# The minimum direct gap and lattice parameter a of crystals of space group R-3

For 14 crystals of space group R-3 we have calculated the minimum direct gap and lattice parameter a with r2SCAN+rVV10, using the unnamed plane-wave code, and the results are collected in the following table. We should add that the mean atomic mass does not come from the calculations, since it is fixed by the chemical formula alone.

| crystal | minimum direct gap (eV) | a (Å) | mean atomic mass (u) |
|---|---|---|---|
| TiZnO3 | 3.496 | 5.0615 | 32 |
| Li2TaNbO6 | 3.461 | 5.1484 | 38 |
| MgGeO3 | 5.015 | 4.9335 | 29 |
| CaGeO3 | 5.128 | 5.1363 | 32 |
| CdPbO3 | 0.300 | 5.6683 | 74 |
| ZnSiO3 | 4.994 | 4.7404 | 28 |
| Al2O3 | 6.921 | 4.7976 | 20 |
| TaNbH2O6 | 3.086 | 4.6424 | 37 |
| HfCdO3 | 3.725 | 5.5069 | 68 |
| CdSiO3 | 3.287 | 4.8664 | 38 |
| Ba2TaBiO6 | 2.883 | 6.0767 | 76 |
| FeBr3 | 1.157 | 6.4143 | 74 |
| TiGeO3 | 1.643 | 4.9661 | 34 |
| SiSbTe3 | 0.722 | 7.2042 | 107 |

The table suggests that the minimum direct gap generally runs against the mean atomic mass: crystals whose mean atomic mass is higher mostly have a minimum direct gap that is smaller. The tendency does not hold for HfCdO3 and TiGeO3. With a higher mean atomic mass (68 u against 34 u), HfCdO3 still has a larger minimum direct gap (3.725 eV against 1.643 eV). The minimum direct gap is largest for Al2O3, where it reaches 6.921 eV, and smallest for CdPbO3, where it comes to 0.300 eV.